Calculated effective electron mass, density, effective hole mass and mean nearest-neighbour distance of crystals that contain aluminium

Calculations with PBEsol+D3(BJ) in SIESTA provide the effective electron mass, density, effective hole mass and mean nearest-neighbour distance of 11 crystals that contain aluminium, which are set out in the table below.

```json
[
  {"crystal": "AlGa6Sb2As5 (Cm)", "electron mass (mₑ)": 0.03, "density (g/cm³)": 5.2, "hole mass (mₑ)": 0.075, "mean nearest-neighbour distance (Å)": 2.47},
  {"crystal": "Ga3AlAs4 (I-42m)", "electron mass (mₑ)": 0.06, "density (g/cm³)": 4.9, "hole mass (mₑ)": 0.135, "mean nearest-neighbour distance (Å)": 2.44},
  {"crystal": "Al3In2Sb2As3 (Cm)", "electron mass (mₑ)": 0.07, "density (g/cm³)": 4.8, "hole mass (mₑ)": 0.136, "mean nearest-neighbour distance (Å)": 2.53},
  {"crystal": "AlGa3In2N6 (Cm)", "electron mass (mₑ)": 0.14, "density (g/cm³)": 6.1, "hole mass (mₑ)": 0.396, "mean nearest-neighbour distance (Å)": 1.96},
  {"crystal": "Ga3AlN4 (I-42m)", "electron mass (mₑ)": 0.22, "density (g/cm³)": 5.5, "hole mass (mₑ)": 0.475, "mean nearest-neighbour distance (Å)": 1.91},
  {"crystal": "Al2InN3 (Cm)", "electron mass (mₑ)": 0.23, "density (g/cm³)": 4.9, "hole mass (mₑ)": 0.560, "mean nearest-neighbour distance (Å)": 1.93},
  {"crystal": "AlGa2InO6 (Cm)", "electron mass (mₑ)": 0.24, "density (g/cm³)": 5.6, "hole mass (mₑ)": 2.815, "mean nearest-neighbour distance (Å)": 1.86},
  {"crystal": "AlInO3 (R3c)", "electron mass (mₑ)": 0.29, "density (g/cm³)": 6.3, "hole mass (mₑ)": 2.906, "mean nearest-neighbour distance (Å)": 1.93},
  {"crystal": "Al5SbAs4 (R3m)", "electron mass (mₑ)": 0.31, "density (g/cm³)": 3.9, "hole mass (mₑ)": 0.275, "mean nearest-neighbour distance (Å)": 2.47},
  {"crystal": "Al5As2P3 (R3m)", "electron mass (mₑ)": 0.31, "density (g/cm³)": 3.0, "hole mass (mₑ)": 0.303, "mean nearest-neighbour distance (Å)": 2.38},
  {"crystal": "Al4InSb2As3 (Cm)", "electron mass (mₑ)": 0.36, "density (g/cm³)": 4.4, "hole mass (mₑ)": 0.182, "mean nearest-neighbour distance (Å)": 2.51}
]
```

Of all the crystals listed, Al3In2Sb2As3 shows the largest mean nearest-neighbour distance (2.53 Å), while the smallest mean nearest-neighbour distance belongs to AlGa2InO6 (1.86 Å). The mean nearest-neighbour distance and the effective hole mass tend to run in opposite directions here: a larger mean nearest-neighbour distance usually goes together with a smaller effective hole mass. An exception can be seen in Al3In2Sb2As3 compared with AlGa6Sb2As5, since Al3In2Sb2As3 has a larger mean nearest-neighbour distance (2.53 Å as opposed to 2.47 Å) but a larger effective hole mass (0.136 mₑ as opposed to 0.075 mₑ). Another case runs against the trend. Although the mean nearest-neighbour distance of Al4InSb2As3 is larger than that of Ga3AlAs4 (2.51 Å versus 2.44 Å), the effective hole mass of Al4InSb2As3 is larger, at 0.182 mₑ compared with 0.135 mₑ. Ga3AlN4 and AlInO3 have nearly the same mean nearest-neighbour distance, 1.91 Å and 1.93 Å, yet their values of effective hole mass differ clearly, at 0.475 mₑ and 2.906 mₑ.